Calculated values of minimum direct gap and electron affinity for 9 films with (11-20) faces are collected in the table. All calculations used r2SCAN and were run in VASP 6.6.1.

```
crystal,crystal structure,film,minimum direct gap (eV),electron affinity (eV)
GaCuO2(11-20),R-3m,5.9 Å,1.0,3.8
ZnHgTeSe(11-20),P3m1,8.5 Å,1.5,4.0
AlSb(11-20),wurtzite,13.0 Å,1.5,3.8
NaBiO3(11-20),R-3,5.6 Å,1.4,5.5
CdS(11-20),wurtzite,8.3 Å,2.3,4.1
Ge(11-20),P6_3/mmc,"10.0 Å, H-capped",1.6,3.2
ZnGeN2(11-20),R3m,8.0 Å,0.6,5.0
KBrO3(11-20),R3m,14.8 Å,4.4,2.3
AlGaIn3Sb5(11-20),R3m,6.8 Å,0.7,4.5
```

Among these crystals, the minimum direct gap is largest for KBrO3(11-20) (4.4 eV) and smallest for ZnGeN2(11-20) (0.6 eV). Crystals with a larger electron affinity tend to have a smaller minimum direct gap. Compared with GaCuO2(11-20), CdS(11-20) has a larger electron affinity (4.1 eV against 3.8 eV) but a larger minimum direct gap (2.3 eV against 1.0 eV), contrary to the trend.